# Crystals of space group R3m that contain antimony: effective hole mass and band gap

Calculated values of effective hole mass and band gap for 6 crystals of space group R3m that contain antimony follow. Method: PBE. Program: CP2K. Band gaps calculated with PBE are usually smaller than measured ones.

| crystal | hole mass (mₑ) | band gap (eV) |
|---|---|---|
| Al5Sb2P3 | 0.29 | 0.302 |
| AgSbS2 | 0.68 | 0.382 |
| Al5Bi2Sb3 | 0.08 | 0.453 |
| Al5Sb2As3 | 0.21 | 0.498 |
| GaB3Sb2P2 | 0.24 | 0.564 |
| Zr2Rh2BiSb | 0.43 | 1.222 |

Al5Sb2P3 sits at the bottom in band gap with 0.302 eV. Zr2Rh2BiSb sits at the top with 1.222 eV. In this set, the band gap is no guide to the effective hole mass. Of the listed crystals, 3 contain aluminium. Their mean band gap is 0.418 eV, against 0.723 eV for the remainder.